### Computed values of maximum atomic spin moments for crystals that contain iron

My calculations with HSE06 in the unnamed plane-wave code gave the maximum atomic spin moments of the 9 crystals that contain iron shown in the table. The atomic positions and cell shapes come from a relaxation that I had done before with rVV10. The mean atomic mass in the table is not a result of my calculations. It follows directly from the formula of each crystal.

| crystal | mean atomic mass (u) | max. spin moment of an atom (μB) |
|---|---|---|
| FeC2S2N2 (P-1) | 25 | 1.732 |
| NbFeS4 (P-6m2) | 46 | 2.700 |
| NbFeSe2S2 (P-6m2) | 62 | 2.819 |
| FeCoTe2 (P-4m2) | 92 | 3.399 |
| FeH2O2 (P-3m1) | 18 | 3.533 |
| Fe2P2Se3S3 (Cm) | 51 | 3.551 |
| CdFeBr4 (C2/m) | 81 | 3.670 |
| TaFePb2O6 (Pmm2) | 75 | 4.024 |
| FeCl3 (R-3) | 41 | 4.121 |

Of all the crystals in the table, FeCl3 has the largest maximum atomic spin moment (4.121 μB) and FeC2S2N2 the smallest (1.732 μB). I could not find any clear relation between the mean atomic mass and the maximum atomic spin moment in this table.